# Lattice parameter a, Debye temperature and minimum optical phonon frequency across crystals of space group Pmmm that contain oxygen

The table below lists 12 crystals of space group Pmmm that contain oxygen with their lattice parameter a, Debye temperature and minimum optical phonon frequency, all calculated with SevenNet-l3i5 in SevenNet.

| crystal | a (Å) | elastic Debye temperature (K) | min. optical phonon at Γ (cm⁻¹) |
|---|---|---|---|
| TiNbV2O8 | 3.06 | 500.4 | -142 |
| Zr3NbO8 | 3.63 | 549.8 | -210 |
| ZrTi2WO8 | 3.16 | 534.6 | -257 |
| HfSiGe2O8 | 2.93 | 646.9 | 83 |
| HfTi2SiO8 | 2.97 | 644.4 | -175 |
| SiGePb2O8 | 3.13 | 454.8 | 23 |
| SiGeSn2O8 | 3.03 | 645.9 | 107 |
| Hf2SiGeO8 | 3.02 | 592.6 | 74 |
| Nb3VO8 | 3.05 | 490.5 | -90 |
| HfTi2WO8 | 3.15 | 505.3 | -236 |
| Zr2HfSiO8 | 3.14 | 507.8 | -158 |
| SiGe2SnO8 | 2.94 | 705.2 | 102 |

For the minimum optical phonon frequency, the two extremes are SiGeSn2O8, at 107 cm⁻¹, and ZrTi2WO8, at -257 cm⁻¹. There is a general tendency for the minimum optical phonon frequency to be lower in crystals whose lattice parameter a is larger.

Not every pair follows this. Although SiGePb2O8 has a larger lattice parameter a than HfTi2SiO8 (3.13 Å against 2.97 Å), its minimum optical phonon frequency is higher (23 cm⁻¹ against -175 cm⁻¹). SiGeSn2O8 and HfSiGe2O8 form a further exception. The lattice parameter a of SiGeSn2O8 is larger (3.03 Å against 2.93 Å for HfSiGe2O8), while the minimum optical phonon frequency of SiGeSn2O8 is higher, with 107 cm⁻¹ against 83 cm⁻¹. The lattice parameter a of SiGeSn2O8 (3.03 Å) is close to that of Nb3VO8 (3.05 Å). Their minimum optical phonon frequency, however, is quite different, 107 cm⁻¹ for SiGeSn2O8 and -90 cm⁻¹ for Nb3VO8.

The negative values in the phonon table should not be read literally. They represent imaginary frequencies, which signal that this form of the structure is not stable.